Mean nearest-neighbour distance, minimum direct gap and density of crystals of space group C2/m

Table lists 10 crystals of space group C2/m with mean nearest-neighbour distance, minimum direct gap and density, calculated with PBE in CP2K 2026.2.

| crystal | mean nearest-neighbour distance (Å) | minimum direct gap (eV) | density (g/cm³) |
|---|---|---|---|
| BaSi2O5 | 1.8333 | 4.0 | 4.84 |
| Y2Ti2O7 | 1.9153 | 3.9 | 3.86 |
| YGaO3 | 2.0269 | 3.2 | 5.28 |
| Hf3SiO8 | 1.9229 | 2.8 | 8.45 |
| Ba2BiSbO6 | 2.2330 | 2.1 | 6.98 |
| Si2GeSnO8 | 1.8434 | 1.9 | 5.41 |
| RbKLa2Te4 | 3.3575 | 1.6 | 4.62 |
| Sc3AlN4 | 2.1758 | 1.4 | 4.19 |
| Y4AlN5 | 2.3358 | 1.0 | 5.49 |
| SiGe3 | 2.4348 | 0.2 | 4.44 |

The largest minimum direct gap belongs to BaSi2O5 (4.0 eV) and the smallest to SiGe3 (0.2 eV). In most rows a larger mean nearest-neighbour distance goes with a smaller minimum direct gap. Exception: YGaO3 has the larger mean nearest-neighbour distance (2.0269 Å vs 1.8434 Å for Si2GeSnO8), but its minimum direct gap is larger (3.2 eV vs 1.9 eV). Mean minimum direct gap: 3.0 eV for the 6 crystals that contain oxygen, 1.1 eV for the others.